For 10 crystals of space group Imm2, the density, minimum direct gap and mean nearest-neighbour distance were calculated with r2SCAN+D3(BJ), using GPAW 26.7.0, and the results are collected in the following table.

| crystal | density (g/cm³) | minimum direct gap (eV) | mean nearest-neighbour distance (Å) |
|---|---|---|---|
| In3AsP2 | 5.08 | 0.754 | 2.56 |
| Al3As2P | 3.32 | 1.938 | 2.39 |
| In3As2P | 5.38 | 0.464 | 2.57 |
| As4TeSeS4 | 3.75 | 1.851 | 2.33 |
| Al3AsP2 | 2.86 | 1.923 | 2.38 |
| AlB3As4 | 3.62 | 1.016 | 2.00 |
| AlB3P4 | 2.09 | 1.163 | 1.91 |
| Ga3As2P | 4.95 | 1.477 | 2.39 |
| Ga3AsP2 | 4.56 | 1.906 | 2.37 |
| Ga2BAs2P | 4.97 | 0.900 | 2.18 |

The density ranges from 2.09 g/cm³ for AlB3P4 to 5.38 g/cm³ for In3As2P. If the crystals are compared pairwise, the one with the higher density mostly has the smaller minimum direct gap. The trend does not hold for Ga3AsP2 and AlB3P4: although Ga3AsP2 has the higher density of the two (4.56 g/cm³ against 2.09 g/cm³), its minimum direct gap of 1.906 eV is larger than the 1.163 eV of AlB3P4. For the 4 crystals that contain aluminium, the density averages 2.97 g/cm³. The remaining crystals average 4.78 g/cm³.